Listed are 8 films with (001) faces that contain nitrogen with their mean nearest-neighbour distance and surface energy, each calculated with PET-OMat-S in UPET.

```json
[
  {"crystal": "LaNiBN(001)", "crystal structure": "P4/nmm", "film": "14.9 Å", "mean nearest-neighbour distance (Å)": 1.903, "surface energy (J/m²)": 0.736},
  {"crystal": "Ti3Nb2N5(001)", "crystal structure": "Immm", "film": "7.6 Å", "mean nearest-neighbour distance (Å)": 2.100, "surface energy (J/m²)": 2.171},
  {"crystal": "ZrN(001)", "crystal structure": "rock salt", "film": "11.5 Å", "mean nearest-neighbour distance (Å)": 2.257, "surface energy (J/m²)": 1.208},
  {"crystal": "Ti2N(001)", "crystal structure": "I4_1/amd", "film": "13.2 Å", "mean nearest-neighbour distance (Å)": 2.056, "surface energy (J/m²)": 1.846},
  {"crystal": "Ca2InN(001)", "crystal structure": "Cmcm", "film": "12.5 Å", "mean nearest-neighbour distance (Å)": 2.530, "surface energy (J/m²)": 0.532},
  {"crystal": "Hf2NbN3(001)", "crystal structure": "Immm", "film": "14.2 Å", "mean nearest-neighbour distance (Å)": 2.189, "surface energy (J/m²)": 2.272},
  {"crystal": "ScN(001)", "crystal structure": "rock salt", "film": "6.8 Å", "mean nearest-neighbour distance (Å)": 2.199, "surface energy (J/m²)": 1.169},
  {"crystal": "Ti2NbN3(001)", "crystal structure": "I4/mmm", "film": "6.5 Å", "mean nearest-neighbour distance (Å)": 2.111, "surface energy (J/m²)": 1.147}
]
```

No evident pattern links the surface energy to the mean nearest-neighbour distance among these crystals.